Results for crystals that contain iodine: volume per atom, band gap and density

For 6 crystals that contain iodine, the table lists volume per atom, band gap and density. These are calculated values, obtained with PBE+D3 in VASP. Just to be clear, the mean atomic masses are not computed results but are simply derived from the formulae.

| crystal | volume per atom (Å³) | mean atomic mass (u) | band gap (eV) | density (g/cm³) |
|---|---|---|---|---|
| LiAlPI (P6_3mc) | 26.2 | 48 | 0.000 | 3.04 |
| CaMgAsI (Pmm2) | 35.8 | 67 | 1.073 | 3.09 |
| SbI3Cl8 (P-1) | 33.2 | 66 | 0.949 | 3.27 |
| Na3IO (Pm-3m) | 20.5 | 42 | 2.115 | 3.43 |
| SnH5CI3N2 (Amm2) | 21.0 | 45 | 0.560 | 3.59 |
| NaI (rock salt) | 32.7 | 75 | 3.737 | 3.80 |

Broadly, the higher the mean atomic mass, the larger the volume per atom, though the rule is not strict. The trend breaks down for NaI and CaMgAsI. Although NaI has the higher mean atomic mass of the two (75 u and 67 u), its volume per atom is smaller than that of CaMgAsI (32.7 Å³ and 35.8 Å³). The volume per atom ranges from 20.5 Å³ for Na3IO up to 35.8 Å³ for CaMgAsI.